Using the unnamed code at the r2SCAN+D3(BJ) level, the effective electron mass, volume per atom and band gap were computed for 12 crystals that contain oxygen, and the table below reports them. The mean atomic mass is taken from the chemical formula and does not depend on the calculations.

| crystal | structure | mean atomic mass (u) | electron mass (mₑ) | volume per atom (Å³) | band gap (eV) |
|---|---|---|---|---|---|
| CaCl2O4 | Ccce | 25.0 | 0.751 | 14.167 | 2.912 |
| TiGeO4 | P6_3mc | 30.7 | 4.170 | 22.462 | 4.874 |
| GeO2 | P6_222 | 34.9 | 0.397 | 16.234 | 4.077 |
| LaYAl2O6 | R32 | 37.8 | 1.163 | 10.444 | 5.060 |
| NaYZr2O6 | Amm2 | 39.0 | 0.510 | 13.849 | 4.070 |
| BaSrCa2Nb2O9 | P-3m1 | 42.3 | 0.820 | 15.521 | 3.622 |
| Y3InO6 | Pc | 47.8 | 0.457 | 13.498 | 4.385 |
| CdMoTeO6 | P-42_1m | 48.0 | 1.647 | 13.880 | 3.496 |
| ZnGaIn3CdO8 | R3m | 51.4 | 0.214 | 12.592 | 1.848 |
| Ba2SiO4 | Pnma | 52.4 | 0.686 | 15.777 | 5.443 |
| MgSn3O4 | Pmm2 | 55.6 | 0.409 | 17.102 | 0.590 |
| BaBiAsO6 | P312 | 57.5 | 0.505 | 15.339 | 2.257 |

The volume per atom gives little indication of the effective electron mass here, since the two do not follow each other in any clear way.